# Computed mean nearest-neighbour distance, work function and density of states near the Fermi level of films that contain gold

The following table reports calculated values of the mean nearest-neighbour distance, work function and density of states near the Fermi level for 10 films that contain gold, obtained at the PBEsol level in SIESTA.

```
crystal            crystal structure                     film  mean nearest-neighbour distance (Å)  work function (eV)  DOS within 0.2 eV of the Fermi level (states/eV per atom)
Ag2Au(10-11)               CdI2 type                    7.2 Å                                 2.86               4.842                                                      0.338
Mg3Au(0001)                        –   8 Å, Mg at the surface                                 2.77               2.721                                                      0.372
In2CuAu3(110)                      –   8 Å, In at the surface                                 2.77               4.466                                                      0.386
Ga4In2Cu3Au9(110)                  –   8 Å, Ga at the surface                                 2.74               4.696                                                      0.354
Li2ZnAu2Sn(10-10)                  –   8 Å, Zn at the surface                                 2.74               3.934                                                      0.309
Mg7Au3Hg2(0001)                    –  13 Å, Hg at the surface                                 2.72               3.202                                                      0.356
Mg2AgAu(0001)                      –   8 Å, Ag at the surface                                 2.69               3.744                                                      0.452
Mg7Ag2Au3(0001)                    –  13 Å, Ag at the surface                                 2.68               3.858                                                      0.420
Ni2AuSn(110)                       –   9 Å, Sn at the surface                                 2.61               4.740                                                      0.664
Ni2AuPt(110)                       –   8 Å, Au at the surface                                 2.55               4.914                                                      1.455
```

The largest mean nearest-neighbour distance in the set belongs to Ag2Au(10-11) (2.86 Å), and the smallest to Ni2AuPt(110) (2.55 Å). Taken together, the entries show the mean nearest-neighbour distance falling as the density of states near the Fermi level grows in most cases, so that a higher density of states near the Fermi level mostly goes with a smaller mean nearest-neighbour distance. A counterexample is provided by Mg3Au(0001), whose density of states near the Fermi level is higher than that of Ga4In2Cu3Au9(110) (0.372 states/eV per atom against 0.354 states/eV per atom) while its mean nearest-neighbour distance is larger (2.77 Å against 2.74 Å).